# Table of density and mean nearest-neighbour distance for elemental crystals

This table gives the density and mean nearest-neighbour distance of 10 elemental crystals. All values were calculated with SevenNet-0 using SevenNet 0.13.0.

```
crystal  structure  density (g/cm³)  mean nearest-neighbour distance (Å)
Sr             fcc             2.65                                4.266
Si        I4_1/amd             3.04                                2.499
C         P6_3/mmc             3.48                                1.545
V              hcp             6.11                                2.618
La             bcc             6.25                                3.632
Zr          P6/mmm             6.53                                2.993
In             hcp             6.89                                3.317
Sb          P6/mmm             6.98                                3.092
Sn             hcp             7.05                                3.407
Ag          I4/mmm             9.90                                2.947
```

I could not identify a clear trend linking the mean nearest-neighbour distances to the densities in this set. The lowest density in this set is that of Sr (2.65 g/cm³), and the highest is that of Ag (9.90 g/cm³). The mean nearest-neighbour distance of Zr (2.993 Å) is close to that of Ag (2.947 Å), whereas the density is 6.53 g/cm³ for Zr and 9.90 g/cm³ for Ag.